**Films that contain silicon: calculated work function and density of states near the Fermi level**

Below are work function and density of states near the Fermi level of 13 films that contain silicon. They come from rev-vdW-DF2 calculations run in CP2K 2026.2. The crystal structures were relaxed beforehand with PBEsol.

```
crystal           crystal structure                    film  work function (eV)  DOS within 0.2 eV of the Fermi level (states/eV per atom)
PtSi(100)                      Pnma                   8.4 Å                 5.1                                                       0.32
PdSi(100)                      Pnma                   5.5 Å                 5.1                                                       0.52
CoRuSiGe(110)                  P4mm                   8.8 Å                 4.9                                                       0.89
ZrCuSi2(100)                 P4/nmm                   3.7 Å                 4.9                                                       0.70
NbWSi2Ge2(010)                   Cm                   4.9 Å                 4.8                                                       0.54
AgIrSi2(100)                 Pmn2_1                   7.1 Å                 4.8                                                       0.26
WSiGe(110)                     I4mm                   4.6 Å                 4.8                                                       0.88
W2MoSi6(001)                   Fmmm                  20.4 Å                 4.6                                                       0.30
MoSiGe(110)                    I4mm                   9.2 Å                 4.5                                                       0.54
Ba3Y2Si10(11-20)                  –  10 Å, Y at the surface                 4.5                                                       0.44
NiPdSi4(11-20)                 R-3m                   3.9 Å                 4.5                                                       0.38
TiWSi2Ge2(110)                 F222                   6.2 Å                 4.4                                                       0.58
Ti2Si3Ge(001)                  P2/c                   8.6 Å                 4.1                                                       0.70
```

Between the work function and the density of states near the Fermi level, this table shows no clear connection. The mean density of states near the Fermi level is 0.69 states/eV per atom among the 6 crystals that contain germanium. It is 0.42 states/eV per atom among the others.